Here are the calculated bulk modulus and volume per atom for 14 crystals of three elements, obtained with MACE-MPA-0 in MACE.

```
crystal,structure,bulk modulus (GPa),volume per atom (Å³)
W2TeO9,Cmmm,148.6,15.4
Ta3SeS3,Cm,116.5,18.1
LiIn2Cu3,P-6m2,53.6,18.7
IrRu3Se8,R-3,172.9,18.2
WMo2Si6,C222,282.6,13.4
Al8Si3C3,Cm,100.8,15.0
FePt6Si,P4/mmm,242.5,14.9
TaCo2Rh,P4/mmm,266.3,13.1
TaW2N3,P-62c,440.3,10.1
Zn5CuO6,P3m1,129.2,12.3
Zn2NiPt3,C2/m,183.6,14.2
SnSiO4,P-42_1m,209.8,10.2
MgCd4S5,R3m,51.5,25.6
VMn2Al,P4_2/mmc,172.8,12.4
```

MgCd4S5 has the largest volume per atom in the table (25.6 Å³). The smallest volume per atom belongs to TaW2N3 (10.1 Å³). On the whole, the bulk modulus is lower where the volume per atom is larger. Compare FePt6Si with Zn5CuO6: volume per atom 14.9 Å³ against 12.3 Å³, bulk modulus 242.5 GPa against 129.2 GPa. The volume per atom of FePt6Si is larger, and still its bulk modulus is higher. With volumes per atom of 10.1 Å³ and 10.2 Å³, TaW2N3 and SnSiO4 are close in volume per atom, yet their bulk moduli of 440.3 GPa and 209.8 GPa are not.